Calculated mean nearest-neighbour distance, density and formation energy of crystals that contain tin

The table lists the mean nearest-neighbour distance, density and formation energy of 12 crystals that contain tin. All values were calculated with r2SCAN+D3(BJ) in the unnamed code.

| crystal | structure | mean nearest-neighbour distance (Å) | density (g/cm³) | formation energy (eV/atom) |
|---|---|---|---|---|
| Ti3SnO8 | Immm | 1.958 | 5.022 | -2.958 |
| CaSnO3 | R-3 | 2.096 | 5.186 | -2.551 |
| WSnO5 | I4mm | 1.850 | 4.933 | -1.846 |
| BaSnSeO2 | P4/mmm | 2.409 | 6.411 | -1.695 |
| HfSnSeS3 | C2/m | 2.563 | 5.503 | -1.131 |
| ZnHgSn2O4 | P4/nmm | 2.113 | 7.806 | -1.022 |
| WSnS4 | Imma | 2.431 | 5.375 | -0.574 |
| PtSn2Se2S4 | C2/m | 2.483 | 5.812 | -0.555 |
| WSnS4 | P-3m1 | 2.494 | 5.921 | -0.527 |
| CaAu2Sn2 | C2/m | 2.824 | 9.306 | -0.507 |
| PtSnSe4 | P3m1 | 2.607 | 7.232 | -0.431 |
| CaCuAuSn2 | P2/c | 2.724 | 7.984 | -0.420 |

The highest density belongs to CaAu2Sn2, with 9.306 g/cm³. The lowest density belongs to WSnO5, with 4.933 g/cm³. The formation energy and the density tend to rise together. A crystal with a higher formation energy usually has a higher density too.

The trend does not hold for WSnS4 (Imma) and BaSnSeO2. WSnS4 (Imma) has a formation energy of -0.574 eV/atom and BaSnSeO2 one of -1.695 eV/atom. Still, the density of WSnS4 (Imma) is lower: 5.375 g/cm³ against 6.411 g/cm³. WSnS4 (P-3m1) and ZnHgSn2O4 are also an exception. WSnS4 (P-3m1) has the higher formation energy (-0.527 eV/atom against -1.022 eV/atom), but its density is lower (5.921 g/cm³ against 7.806 g/cm³). 3 crystals in the table contain calcium. Their mean density is 7.492 g/cm³. The other crystals have a mean density of 6.002 g/cm³.